For 18 point defects in crystals that contain tungsten I have computed the distance to the site's neighbours and change in volume per atom with MACE-MPA-0, using MACE 0.3.16. The results are collected in the table below.

```
crystal,crystal structure,defect,mean distance to neighbours (Å),change in volume (%)
W3MoSi8,P2/m,"Hf-doped, cell of 24 atoms",2.679,1.55
W2Si3Ge,Aem2,16.7% Al,2.667,1.51
AlW3C2,P6_3/mmc,16.7% In,2.942,1.20
Ta2WMo,C2/m,12.5% Bi,2.897,1.16
TiWO5,Pmn2_1,5% F,2.068,1.09
W2C,Pbcn,"B-doped, cell of 24 atoms",2.154,0.54
Nb2W3Mo2,Fmm2,12.5% Ta,2.772,0.50
RuWO5,Amm2,"5% N, +0.75% biaxial strain in the (100) plane",1.869,0.05
Al5AgWMo,P4/mmm,"In-doped, cell of 32 atoms",2.803,0.03
WSi2,I4/mmm,5.56% Cr,2.607,0.01
W2MoSi5Ge,Cm,"Al-doped, cell of 36 atoms",2.648,-0.06
Zr3WMo2N6,R3,11.1% Hf,2.235,-0.13
WSn3S8,R-3m,16.7% In,2.655,-0.13
MgWO4,P2/c,"Cu-doped, cell of 24 atoms",2.122,-0.20
TaW2Mo2N5,P-6m2,"V-doped, cell of 40 atoms",2.142,-0.42
W,Pm-3n,"Cr-doped, cell of 32 atoms",2.785,-0.80
NbWCN,P3m1,16.7% Ti,2.206,-0.82
Hf3W3Sb2,R32,12.5% Ge,2.893,-0.87
```

The distance to the site's neighbours ranges from 1.869 Å for RuWO5 with 5% N to 2.942 Å for AlW3C2 with 16.7% In. I can see no clear relation between distance to the site's neighbours and change in volume per atom in this table. Hf-doped W3MoSi8 and WSn3S8 with 16.7% In have nearly the same distance to the site's neighbours, 2.679 Å and 2.655 Å, but clearly different changes in volume per atom: 1.55 % and −0.13 %. The 3 crystals that contain oxygen have a mean distance to the site's neighbours of 2.020 Å, the others one of 2.606 Å.